The following table presents the volume per atom and band gap of 6 crystals that contain lead, as calculated with AM05+U using VASP. The column for mean atomic mass is derived from the composition of each crystal rather than from the calculations.

\begin{tabular}{lrrr}
\hline
crystal & volume per atom (Å³) & mean atomic mass (u) & band gap (eV) \\
\hline
Zn2Pb2SeS3 (P3m1) & 26.1 & 90.0 & 0.7 \\
Sr3PbO4 (Pm-3m) & 17.1 & 66.8 & 1.6 \\
ZrTiPb2O6 (P4/mmm) & 13.3 & 64.9 & 2.0 \\
BaTi2PbO6 (Pmm2) & 12.7 & 53.6 & 2.2 \\
SrTi2PbO6 (Pmm2) & 12.3 & 48.7 & 2.3 \\
ZrTiPb2O6 (Pmm2) & 13.7 & 64.9 & 2.3 \\
\hline
\end{tabular}

Crystals with a larger band gap generally have a lower mean atomic mass, although the relation is not strict. A counterexample is provided by ZrTiPb2O6 (Pmm2) and BaTi2PbO6. With a band gap of 2.3 eV, ZrTiPb2O6 (Pmm2) exceeds the 2.2 eV of BaTi2PbO6 in this respect, yet its mean atomic mass is higher: 64.9 u, as opposed to 53.6 u for BaTi2PbO6. Computations of this nature leave open whether every one of these crystals can be produced, and a number of them remain theoretical.